**Overview of change in volume per atom and distance to the site's neighbours for point defects in crystals that contain nickel**

Here we collect 11 point defects in crystals that contain nickel and their change in volume per atom and distance to the site's neighbours. Every value was calculated with PET-OMAD-S, using UPET.

```
crystal    crystal structure                      defect  change in volume (%)  mean distance to neighbours (Å)
Ni3Au3Sn2               R-3m                    8.33% Zn                −0.917                            2.633
NiPdSi2               Pmc2_1                    12.5% Li                −0.355                            2.603
Ni3Ge             Cu3Au type                      25% Ga                 0.045                            2.496
Al3Ni                   Pnma                    8.33% Ga                 0.151                            2.720
NiSi                    Pmmn                    6.25% Al                 0.438                            2.419
Ni7Si4                 P-6m2                    8.33% Ga                 0.796                            2.470
Ni3PtSi4                  R3                    6.25% Ge                 0.824                            2.704
Co3NiSi8               Pm-3m  Ga-doped, cell of 24 atoms                 0.916                            2.361
Co2NiSi6                Immm                    12.5% Cu                 0.990                            2.370
NiSi2               fluorite                    6.25% Bi                 6.087                            2.515
Ni4Si3Ge                  R3                      25% Pd                 6.446                            2.663
```

The distance to the site's neighbours ranges from 2.361 Å for Ga-doped Co3NiSi8 up to 2.720 Å for Al3Ni with 8.33% Ga. There is no clear pattern linking the change in volume per atom to the distance to the site's neighbours in this table.